### Exercise: comparing minimum direct gap, mean nearest-neighbour distance and density across crystals that contain tungsten

Let us work through a set of 9 crystals that contain tungsten. Their minimum direct gap, mean nearest-neighbour distance and density were calculated with VASP at the rev-vdW-DF2 level and are listed below.

```
crystal,minimum direct gap (eV),mean nearest-neighbour distance (Å),density (g/cm³)
WMoSe4 (Pmmn),1.128,2.5417,8.02
WBr2O2 (Pmma),0.737,2.0856,4.99
WMo2Se6 (Cm),1.420,2.5401,7.63
W2SnSe2S4 (Cm),0.398,2.4705,6.91
W3MoSe4S4 (Pmm2),0.768,2.4793,7.86
W4Te7Se (P3m1),0.665,2.7071,9.52
WMo3O8 (P-6m2),1.302,2.0398,7.23
WMo3Se7S (P3m1),0.945,2.5205,7.25
NbReW2S8 (Pmm2),1.285,2.4131,6.91
```

Reading down the mean nearest-neighbour distance column, W4Te7Se has the largest value at 2.7071 Å, and WMo3O8 has the smallest at 2.0398 Å. In most rows, the density is higher when the mean nearest-neighbour distance is larger. This is a tendency rather than a strict rule. A departure from this is found for W2SnSe2S4 and WMo3O8. Although the mean nearest-neighbour distance of W2SnSe2S4 is larger (2.4705 Å versus 2.0398 Å), its density is lower (6.91 g/cm³ versus 7.23 g/cm³).